Computed effective electron mass and minimum direct gap for a set of crystals of four elements

The following table gives the effective electron mass and minimum direct gap of 7 crystals of four elements, as calculated in VASP 6.6.1 with vdW-DF-cx. Structural relaxation was done in advance with PBEsol, and these calculations start from the relaxed structures. The mean atomic mass is taken from the formula of each crystal and was not calculated.

| crystal | electron mass (mₑ) | mean atomic mass (u) | minimum direct gap (eV) |
|---|---|---|---|
| Na2CdSnS4 (I-42m) | 0.263 | 50.7 | 2.14 |
| ZrHf2SiO8 (I-4m2) | 0.584 | 50.4 | 4.30 |
| LaYAl2O6 (R32) | 1.293 | 37.8 | 4.65 |
| CsGeI2Cl (Pmm2) | 0.122 | 99.0 | 0.72 |
| CsGeI2Br (Pmm2) | 0.180 | 107.8 | 0.58 |
| Rb2PNO6 (Pm) | 1.241 | 31.2 | 3.08 |
| Cs2PNO6 (Pm) | 1.082 | 40.7 | 3.05 |

The effective electron mass ranges from 0.122 mₑ for CsGeI2Cl to 1.293 mₑ for LaYAl2O6. The effective electron mass and the mean atomic mass mostly move in opposite directions. A crystal with a larger effective electron mass usually has a lower mean atomic mass. Comparing LaYAl2O6 with Rb2PNO6 shows an exception. The effective electron mass of LaYAl2O6 is larger (1.293 mₑ against 1.241 mₑ), while its mean atomic mass is higher (37.8 u against 31.2 u). Taking the 4 crystals that contain oxygen as one group, their mean effective electron mass is 1.050 mₑ. The remaining crystals have a mean of 0.188 mₑ.